**Crystals of three elements: minimum direct gap and effective hole mass**

The table lists the minimum direct gap and effective hole mass of 11 crystals of three elements, calculated with PBE in GPAW. Before these calculations, the structures were relaxed with PBEsol.

```
crystal,minimum direct gap (eV),hole mass (mₑ)
ZnSiN2 (R-3m),2.865,0.677
Si4PbC5 (I-4),2.428,0.494
Si4SnC5 (I-4),2.142,0.481
Y3ClO4 (P4/mmm),2.141,1.148
Al4GaP5 (I-4),2.066,0.326
ZrGeO4 (Pmn2_1),1.827,1.887
Al4GaAs5 (Imm2),1.500,0.210
Mg3HgSe4 (Pm),1.316,0.390
Ga2InP3 (Cm),1.178,0.252
Cu4I3Cl (Cm),0.668,0.498
NbAsO4 (Cmmm),0.586,1.510
```

The effective hole mass ranges from 0.210 mₑ for Al4GaAs5 to 1.887 mₑ for ZrGeO4. Across this table, the effective hole mass gives no clear guide to the minimum direct gap. A similar effective hole mass need not mean a similar minimum direct gap: Si4PbC5 and Cu4I3Cl have effective hole masses of 0.494 mₑ and 0.498 mₑ but minimum direct gaps of 2.428 eV and 0.668 eV. Splitting the table, the 3 crystals that contain oxygen average 1.515 mₑ in effective hole mass, while the others average 0.416 mₑ.